We run UPET with PET-OMat-S on 14 crystals of space group C222 and report their calculated minimum optical phonon frequency and Debye temperature in the table.

| crystal | min. optical phonon at Γ (cm⁻¹) | elastic Debye temperature (K) |
|---|---|---|
| Zr3TaSi8 | 126 | 529.79 |
| Hf3NbSi8 | 115 | 479.71 |
| Hf3TaSi8 | 115 | 456.67 |
| NiPdSn8 | 44 | 182.98 |
| GaInSb2 | 18 | 173.48 |
| HfVMo2O8 | 118 | 332.32 |
| Zr2TaGe6 | 82 | 393.64 |
| CoNiSn8 | 42 | 226.38 |
| Hf2TiSi6 | 87 | 457.53 |
| ZnBeCd3Te4Se | 34 | 197.97 |
| Zn3Te2Se | 51 | 242.84 |
| Zr2CrSi6 | 116 | 554.17 |
| Ta2NbSi6 | 114 | 545.57 |
| Al2SbAs | 71 | 325.61 |

A higher minimum optical phonon frequency tends to go with a higher Debye temperature in this set. One exception involves HfVMo2O8 and Ta2NbSi6. The minimum optical phonon frequency of HfVMo2O8 is higher (118 cm⁻¹ against 114 cm⁻¹), but its Debye temperature is lower (332.32 K against 545.57 K). The tendency also fails for Zr3TaSi8 and Zr2CrSi6. Here Zr3TaSi8 reaches 126 cm⁻¹ in minimum optical phonon frequency against 116 cm⁻¹ for Zr2CrSi6, so its minimum optical phonon frequency is higher, yet its Debye temperature is lower, with 529.79 K against 554.17 K. For the 6 crystals that contain silicon, the mean minimum optical phonon frequency is 112 cm⁻¹, while the remaining crystals average 58 cm⁻¹. Of all entries, Zr3TaSi8 has the highest minimum optical phonon frequency, at 126 cm⁻¹, and GaInSb2 has the lowest, at 18 cm⁻¹. HfVMo2O8 and Zr2CrSi6 have nearly the same minimum optical phonon frequency (118 cm⁻¹ and 116 cm⁻¹) but clearly different values of the Debye temperature (332.32 K and 554.17 K).